This table holds calculated minimum direct gaps of 11 crystals that contain tin. Method: r2SCAN+rVV10, program: VASP 6.6.1. The structures used here are rev-vdW-DF2 relaxations. Mean atomic mass is fixed by the formula, so it is not a result of these calculations.

```
crystal     structure  mean atomic mass (u)  minimum direct gap (eV)
Ge2SnTe2Se       P3m1                   100                      0.6
GeSn3Se8         P2/m                    88                      0.6
WSnO5          Pmc2_1                    55                      1.8
Ge2Sn2Se7S         Cm                    81                      0.4
ZnSnO2           Imma                    54                      2.1
SnPb4TeSe4        R3m                   139                      0.5
GeSnO2         Pmn2_1                    56                      2.5
Sn2SeS3          P3m1                    69                      1.5
ZnSnSeS         P-6m2                    74                      1.3
PtSn2Se2S4      P-3m1                    80                      1.4
ZrSn3Se4S4       P3m1                    74                      1.2
```

Where the mean atomic mass is higher, the minimum direct gap is usually smaller. Compare Ge2SnTe2Se and Ge2Sn2Se7S: the mean atomic mass is higher for Ge2SnTe2Se (100 u, against 81 u), but the minimum direct gap is larger (0.6 eV, against 0.4 eV). Mean minimum direct gap: 0.9 eV for the 8 crystals that contain selenium, 2.1 eV for the rest. With almost equal mean atomic mass (81 u and 80 u), Ge2Sn2Se7S and PtSn2Se2S4 still differ in minimum direct gap, at 0.4 eV and 1.4 eV. The minimum direct gap is largest for GeSnO2, at 2.5 eV, and smallest for Ge2Sn2Se7S, at 0.4 eV.